We look at the elastic constant C11 and elastic constant C33 of 7 crystals that contain calcium. The numbers are calculated, not measured. The method is PBEsol, and the program is Quantum ESPRESSO.

```
crystal,C11 (GPa),C33 (GPa)
CaMgZnO3 (P3m1),154,202.7
Ca2PbN2 (I4/mmm),159,181.1
CaYSbS (P4/mmm),106,140.6
Ca2MgSbN (P4/mmm),141,136.5
Ba2CaF6 (P-3m1),91,107.2
RbCaInP2 (P-4m2),51,38.4
CaAl2S4 (I-4),89,29.1
```

Crystals with a higher elastic constant C33 mostly have a higher elastic constant C11 as well. This is a tendency, not a strict rule. CaMgZnO3 and Ca2PbN2 do not fit the tendency. CaMgZnO3 has a higher elastic constant C33 (202.7 GPa, against 181.1 GPa for Ca2PbN2). Its elastic constant C11 is lower all the same (154 GPa, against 159 GPa). CaMgZnO3 has the highest elastic constant C33 here, 202.7 GPa. CaAl2S4 has the lowest, 29.1 GPa.